The table below lists mean nearest-neighbour distance, net spin moment per atom and surface energy for 12 films with (010) faces. All values were calculated with PBE in GPAW 26.7.0.

| crystal | crystal structure | film | mean nearest-neighbour distance (Å) | net moment per atom (μB) | surface energy (J/m²) |
|---|---|---|---|---|---|
| Fe3Co(010) | Cmmm | 8.1 Å | 2.43 | 2.414 | 2.369 |
| CrFeTe2(010) | Imm2 | 11.4 Å | 2.61 | 1.655 | 0.623 |
| CrAs(010) | Pnma | 5.4 Å | 2.45 | 1.416 | 1.340 |
| MnCoP(010) | Pnma | 6.9 Å | 2.25 | 0.999 | 2.143 |
| CoNiF4(010) | Cmmm | 10.0 Å | 2.01 | 0.833 | 0.470 |
| VO2(010) | Pnma | 7.7 Å | 1.77 | 0.333 | 0.433 |
| TaVO4(010) | Cmmm | 6.7 Å | 1.95 | 0.333 | 0.399 |
| TiCrO4(010) | Cmmm | 13.0 Å | 1.88 | 0.333 | 0.381 |
| TaVSe4(010) | Cmmm | 8.9 Å | 2.48 | 0.303 | 0.136 |
| LaCeAl2Si2(010) | Imm2 | 4.3 Å | 2.65 | 0.247 | 1.171 |
| VGeO4(010) | Cmmm | 6.4 Å | 1.83 | 0.167 | 0.255 |
| TiVO4(010) | Cmmm | 6.6 Å | 1.85 | 0.167 | 0.172 |

Grouped by whether they contain vanadium: mean net spin moment per atom is 0.261 μB for the 5 that do and 1.128 μB for those that do not. Crystals with a higher surface energy mostly have a larger net spin moment per atom as well. LaCeAl2Si2(010) and VO2(010) go against this. LaCeAl2Si2(010) has the higher surface energy (1.171 J/m² against 0.433 J/m²), yet its net spin moment per atom is smaller: 0.247 μB against 0.333 μB. MnCoP(010) and CrFeTe2(010) are another exception. MnCoP(010) has the higher surface energy (2.143 J/m² against 0.623 J/m²), but its net spin moment per atom is smaller (0.999 μB against 1.655 μB).